The volumes per atom of crystals of space group Pnma that contain nickel

For 8 crystals of space group Pnma that contain nickel, the table gives the volumes per atom. The values come from calculations with PBE, carried out in VASP. The mean atomic mass in the table comes from the chemical formula, not from the calculations.

```
crystal,mean atomic mass (u),volume per atom (Å³)
CrNi3Ge2,62,12.74
MgNi2P,43,12.80
TbGaNi5,75,13.46
ErNi2Ge,89,15.66
TmNiGe,100,17.20
TmGaNi,99,17.43
TmNiSn,115,19.82
TmNiPb,145,20.78
```

Where the mean atomic mass is higher, the volume per atom is usually larger too. The tendency does not hold for CrNi3Ge2 and MgNi2P. Although the mean atomic mass is higher for CrNi3Ge2, at 62 u compared with 43 u, its volume per atom of 12.74 Å³ is smaller than the 12.80 Å³ of MgNi2P.